## Band gap and net spin moment per atom for a set of crystals of three elements

For 8 crystals of three elements, the band gap and net spin moment per atom were calculated with PBE+U, using GPAW 26.7.0, and are collected in the table that follows. It should be mentioned that the crystal structures had been relaxed with PBEsol before these values were calculated. Unlike the other columns, the mean atomic mass is not calculated but obtained from the formula of each crystal.

| crystal | structure | band gap (eV) | mean atomic mass (u) | net moment per atom (μB) |
|---|---|---|---|---|
| VSnO4 | Cmmm | 1.941 | 38.94 | 0.17 |
| HfVO4 | I4_1md | 1.408 | 48.90 | 0.17 |
| TaVO4 | I-4m2 | 0.756 | 49.31 | 0.33 |
| MnZn5O6 | P3m1 | 0.000 | 39.82 | 0.41 |
| Li2FeO3 | C2/m | 0.000 | 19.62 | 0.67 |
| BaCoO3 | P6_3/mmc | 0.000 | 48.85 | 0.20 |
| Cd5CuO6 | P31m | 0.000 | 60.13 | 0.08 |
| ZnCo5O8 | F-43m | 0.000 | 34.86 | 1.24 |

The largest net spin moment per atom in the table belongs to ZnCo5O8 (1.24 μB), the smallest to Cd5CuO6 (0.08 μB). A higher mean atomic mass is generally accompanied by a smaller net spin moment per atom in this table. Consider, as a counterexample, TaVO4 and VSnO4. The mean atomic mass is 49.31 u for TaVO4 and 38.94 u for VSnO4, whereas the net spin moment per atom is 0.33 μB and 0.17 μB, so the net spin moment per atom of TaVO4 is larger despite its higher mean atomic mass.